### Volume per atom and density of crystals that contain strontium

For 10 crystals that contain strontium, we calculated the volume per atom and density with PBE in VASP 6.6.1, and the results are gathered in the table below. The mean atomic mass is not a calculated result. It follows directly from the chemical formula.

| crystal | structure | mean atomic mass (u) | volume per atom (Å³) | density (g/cm³) |
|---|---|---|---|---|
| SrMg3O4 | I4/mmm | 28.1 | 12.1 | 3.868 |
| SrRu3 | Cu3Au type | 97.7 | 17.6 | 9.224 |
| SrO | P6_3/mmc | 51.8 | 20.8 | 4.138 |
| SrCl2 | P6/mmm | 52.8 | 26.6 | 3.302 |
| SrPb2 | I4/mmm | 167.3 | 34.4 | 8.074 |
| SrCaTe2 | R-3m | 95.7 | 35.2 | 4.512 |
| RbSrSi2 | P4/mmm | 57.3 | 35.5 | 2.681 |
| Sr2Be2Te3 | P-6m2 | 82.3 | 36.0 | 3.794 |
| Sr2Li | Cmcm | 60.7 | 41.0 | 2.462 |
| NaSr2 | P6_3/mmc | 66.1 | 49.5 | 2.217 |

The volume per atom ranges from 12.1 Å³ for SrMg3O4 up to 49.5 Å³ for NaSr2. There is a general tendency for the density to be lower in crystals whose volume per atom is larger. Compare SrPb2 with SrMg3O4. Although the volume per atom of SrPb2 (34.4 Å³) is larger than that of SrMg3O4 (12.1 Å³), the density of SrPb2 (8.074 g/cm³) is higher than that of SrMg3O4 (3.868 g/cm³). At first sight it may seem odd that SrPb2 is denser than SrMg3O4 although it has the larger volume per atom. The explanation is that its atoms are heavier on average, with a mean atomic mass of 167.3 u against 28.1 u. Since density is mean atomic mass divided by volume per atom, this is the whole reason. Likewise, SrCaTe2 and SrCl2 do not follow the tendency. With 35.2 Å³, the volume per atom of SrCaTe2 is larger than the 26.6 Å³ of SrCl2, but its density of 4.512 g/cm³ is higher than the 3.302 g/cm³ found for SrCl2. Comparing SrCaTe2 with SrCl2, we find the larger volume per atom in SrCaTe2, but also the heavier atoms: 95.7 u on average, compared with 52.8 u. The heavier atoms more than compensate, and that alone makes SrCaTe2 the denser of the two.